The table lists the effective electron mass and minimum direct gap of 8 crystals of two elements, which we calculate with LDA in ABINIT. The structures come from a prior relaxation with r2SCAN. Unlike the other columns, the mean atomic mass depends only on the formula.

| crystal | structure | mean atomic mass (u) | electron mass (mₑ) | minimum direct gap (eV) |
|---|---|---|---|---|
| SiO2 | P6_222 | 20.0 | 0.535 | 5.7 |
| SiC | zinc blende | 20.0 | 0.293 | 4.5 |
| RbN3 | P4/mmm | 31.9 | 0.610 | 3.6 |
| TiO2 | P6_222 | 26.6 | 1.153 | 3.4 |
| GeC | zinc blende | 42.3 | 0.327 | 3.4 |
| SnO2 | P6_222 | 50.2 | 0.343 | 1.9 |
| SnC | zinc blende | 65.4 | 0.082 | 0.8 |
| K3Sb | Fm-3m | 59.8 | 0.093 | 0.6 |

A higher mean atomic mass tends to go with a smaller minimum direct gap in this set. One exception involves RbN3 and TiO2. The mean atomic mass of RbN3 is higher (31.9 u against 26.6 u), but its minimum direct gap is larger (3.6 eV against 3.4 eV). Along the series SiC 4.5 eV, GeC 3.4 eV, SnC 0.8 eV, the minimum direct gap falls at each step down the group. The table places SiO2 at the top in minimum direct gap, with 5.7 eV, and K3Sb at the bottom, with 0.6 eV.